Density of states near the Fermi level and lattice parameter a of crystals of space group F-43m

This entry collects the density of states near the Fermi level and lattice parameter a of 15 crystals of space group F-43m. All values come from r2SCAN calculations run in GPAW.

```
crystal   DOS within 0.2 eV of the Fermi level (states/eV per atom)   a (Å)
Au8S                                                          0.130  8.9809
LiAu5                                                         0.190  7.7373
TlO4F                                                         2.205  7.2758
Li2InAg                                                       0.308  6.5535
LiMgPdSb                                                      0.098  6.5159
Li2InAu                                                       0.293  6.4930
Mg2CuGe                                                       0.406  6.4868
LiMgHgPd                                                      0.335  6.4753
Zn2AuGe                                                       0.449  6.4497
Li2CuPb                                                       0.256  6.4014
LiZnPtSn                                                      0.252  6.3328
Li2InCu                                                       0.308  6.2909
TaAlNiAg                                                      0.480  6.2194
Li2GaPd                                                       0.346  6.0563
Be5Pd                                                         0.142  5.9953
```

The highest density of states near the Fermi level in the set belongs to TlO4F (2.205 states/eV per atom), and the lowest belongs to LiMgPdSb (0.098 states/eV per atom). No consistent pattern links the density of states near the Fermi level to the lattice parameter a among these crystals.